**Computed net spin moments per atom for crystals that contain manganese**

The table covers 12 crystals that contain manganese. Their net spin moments per atom were obtained from calculations with r2SCAN in VASP 6.6.1. All calculations start from structures previously relaxed with PBE+U. The mean atomic mass follows directly from the composition and is not a calculated quantity.

| crystal | structure | net moment per atom (μB) | mean atomic mass (u) |
|---|---|---|---|
| KMnCoF6 | Imma | 0.78 | 29.7 |
| La3ScMn2O8 | P4mm | 0.64 | 50.0 |
| NaYMn2O6 | Pmn2_1 | 0.60 | 31.8 |
| RbMn2InF10 | Pmma | 0.57 | 35.7 |
| BaMnInF7 | C2/c | 0.50 | 44.0 |
| TiMnMoO7 | P-1 | 0.30 | 31.1 |
| Mn4AlSiO8 | P-1 | 0.07 | 28.8 |
| SrMnInF7 | C2/c | 0.00 | 39.0 |
| RbMnSO4 | P2_1/c | 0.00 | 33.8 |
| V2Mn2Fe2O9 | P-3c1 | 0.00 | 31.2 |
| MgMnBO4 | Ccc2 | 0.00 | 22.0 |
| Mn2CrAs2O9 | Iba2 | 0.00 | 32.6 |

NaYMn2O6 and V2Mn2Fe2O9 are close in mean atomic mass, at 31.8 u and 31.2 u, yet their net spin moment per atom differs markedly, 0.60 μB for NaYMn2O6 and 0.00 μB for V2Mn2Fe2O9. The net spin moment per atom does not follow the mean atomic mass in any clear way.